Films with (11-20) faces: computed mean nearest-neighbour distance and surface energy

For 16 films with (11-20) faces, mean nearest-neighbour distance and surface energy were calculated with PET-OMAD-S in UPET. The table sums up what came out.

```
crystal          crystal structure    film  mean nearest-neighbour distance (Å)  surface energy (J/m²)
Cd3Te2Se(11-20)               P3m1   6.7 Å                               2.6825                  0.280
Cd2SeS(11-20)                 P3m1   8.6 Å                               2.5058                  0.322
BiSb3(11-20)                   R3m   8.7 Å                               2.9171                  0.364
ZnS(11-20)                wurtzite   5.7 Å                               2.2637                  0.490
GaInAs2(11-20)                 R3m  10.4 Å                               2.4909                  0.530
ZnSiBiAs(11-20)                R3m   8.3 Å                               2.4261                  0.558
Sn2SeS(11-20)                 R-3m   6.2 Å                               2.7534                  0.576
PdPtTe2(11-20)               P-3m1  10.5 Å                               2.6983                  0.604
MgS2(11-20)                   R-3m  10.0 Å                               2.2284                  0.649
LaHg2(11-20)                P6/mmm  12.5 Å                               3.0543                  0.828
GaAlP2(11-20)                  R3m   7.8 Å                               2.3308                  0.944
Ga4C3(11-20)                  R-3m   6.7 Å                               1.9611                  1.365
AlGaInN3(11-20)               P3m1   8.2 Å                               1.9118                  1.591
LiAlO2(11-20)                 R-3m  14.0 Å                               1.9087                  2.190
AlN(11-20)                wurtzite   4.7 Å                               1.8294                  2.429
TaWC(11-20)                   P3m1   6.1 Å                               2.0877                  3.609
```

The highest surface energy in the table belongs to TaWC(11-20), at 3.609 J/m², and the lowest to Cd3Te2Se(11-20), at 0.280 J/m². In most cases a larger mean nearest-neighbour distance goes along with a lower surface energy. Compare LaHg2(11-20) with ZnS(11-20): LaHg2(11-20) has the larger mean nearest-neighbour distance, 3.0543 Å against 2.2637 Å, and still its surface energy is higher, 0.828 J/m² against 0.490 J/m².